**Zinc-doped crystals, calculated maximum atomic spin moment and maximum gap near the Fermi level**

For 9 zinc-doped crystals, maximum atomic spin moment and maximum gap near the Fermi level were calculated with r2SCAN using the unnamed plane-wave code and are tabulated below. All calculations used structures relaxed earlier with PBEsol.

| crystal | crystal structure | defect | max. spin moment of an atom (μB) | max. gap near the Fermi level (eV) |
|---|---|---|---|---|
| NbAlO4 | Pnc2 | Zn-doped, cell of 24 atoms | 0.35 | 3.159 |
| RbBF4 | Cmcm | Zn-doped, cell of 36 atoms | 0.27 | 6.388 |
| AlGa2InO6 | Cm | Zn-doped, cell of 40 atoms | 0.26 | 2.336 |
| Al3Ga2InN6 | Cm | Zn-doped, cell of 48 atoms | 0.24 | 2.307 |
| Al2GaInO6 | Cm | Zn-doped, cell of 30 atoms | 0.18 | 3.191 |
| Al3GaO6 | Cm | Zn-doped, cell of 30 atoms | 0.14 | 4.455 |
| AlGaO3 | Cm | Zn-doped, cell of 30 atoms | 0.14 | 3.815 |
| ScInSi2O7 | C2 | Zn-doped, cell of 44 atoms | 0.13 | 4.315 |
| AlIn2Cu3O6 | C2/m | Zn-doped, cell of 36 atoms | 0.12 | 1.116 |

Maximum gap near the Fermi level and maximum atomic spin moment show no clear relation in this table. The 5 crystals that contain indium have a mean maximum gap near the Fermi level of 2.653 eV, the others one of 4.454 eV. Although Zn-doped NbAlO4 and Zn-doped Al2GaInO6 have almost equal maximum gap near the Fermi level (3.159 eV, 3.191 eV), the maximum atomic spin moment is 0.35 μB for Zn-doped NbAlO4 and 0.18 μB for Zn-doped Al2GaInO6. The maximum gap near the Fermi level is largest for Zn-doped RbBF4 (6.388 eV) and smallest for Zn-doped AlIn2Cu3O6 (1.116 eV).